Calculated mean nearest-neighbour distance and density of crystals that contain tin

For 10 crystals that contain tin, the mean nearest-neighbour distance and density were calculated in VASP at the r2SCAN+rVV10 level and are listed in the table. Unlike the other columns, the mean atomic mass needs no calculation and follows from the formula.

| crystal | structure | mean nearest-neighbour distance (Å) | density (g/cm³) | mean atomic mass (u) |
|---|---|---|---|---|
| GeSnO2 | Pmn2_1 | 2.00 | 5.3 | 56 |
| SnO2 | fluorite | 2.19 | 7.8 | 50 |
| SnSe | rock salt | 2.99 | 6.2 | 99 |
| SiSn | Cm | 2.50 | 4.6 | 73 |
| Ge3Sn | P-6m2 | 2.49 | 5.5 | 84 |
| SnAs | rock salt | 2.87 | 6.8 | 97 |
| Mg2ZnSn3O6 | Pm | 2.03 | 5.1 | 47 |
| Si3GeSnC3 | P3m1 | 2.00 | 4.6 | 39 |
| CuSnO2 | P4mm | 2.00 | 5.6 | 54 |
| SiSn | R3m | 2.53 | 4.5 | 73 |

Sorting by mean nearest-neighbour distance roughly sorts by mean atomic mass too: a larger mean nearest-neighbour distance mostly goes with a higher mean atomic mass. Compare SnO2 and GeSnO2: the mean nearest-neighbour distance of SnO2 is larger (2.19 Å against 2.00 Å), while its mean atomic mass of 50 u is lower than the 56 u of GeSnO2. Mg2ZnSn3O6 and CuSnO2 also go against the trend: Mg2ZnSn3O6 has the larger mean nearest-neighbour distance (2.03 Å against 2.00 Å), yet its mean atomic mass is lower than that of CuSnO2 (47 u against 54 u).